Crystals that contain tin: estimated Vickers hardness, bulk modulus and longitudinal speed of sound

This table lists the estimated Vickers hardness, bulk modulus and longitudinal speed of sound of 8 crystals that contain tin. The values were calculated with MACE-MPA-0 in MACE. The mean atomic mass column was not calculated. It comes from the formula of each crystal.

| crystal | structure | estimated Vickers hardness (GPa) | bulk modulus (GPa) | mean atomic mass (u) | longitudinal speed of sound (km/s) |
|---|---|---|---|---|---|
| Si3Sn5 | P3m1 | 2.5 | 53.31 | 84.73 | 3.972 |
| Si2Ge4Sn3C | Cm | 4.1 | 61.48 | 71.48 | 4.381 |
| SiGe7Sn2 | Cm | 4.4 | 62.59 | 77.39 | 4.451 |
| SiGe8Sn3 | P31m | 4.7 | 62.23 | 80.44 | 4.494 |
| SiSn2C3 | Cmc2_1 | 11.3 | 148.74 | 50.26 | 6.506 |
| Si2SnN4 | Pm | 10.0 | 144.19 | 32.99 | 7.260 |
| Si4SnC5 | I-4m2 | 18.5 | 195.16 | 29.11 | 9.263 |
| Si4SnC5 | Imm2 | 20.3 | 194.94 | 29.11 | 9.467 |

The estimated Vickers hardness and the bulk modulus seem to rise together. There may be exceptions to this. One exception can be seen when SiGe8Sn3 is compared with SiGe7Sn2. SiGe8Sn3 has the higher estimated Vickers hardness, 4.7 GPa against 4.4 GPa. But its bulk modulus is lower, 62.23 GPa against 62.59 GPa. The bulk modulus ranges from 53.31 GPa for Si3Sn5 to 195.16 GPa for Si4SnC5 (I-4m2). The mean bulk modulus differs between two groups. It is 62.10 GPa for the 3 crystals that contain germanium. It is 147.27 GPa for the others.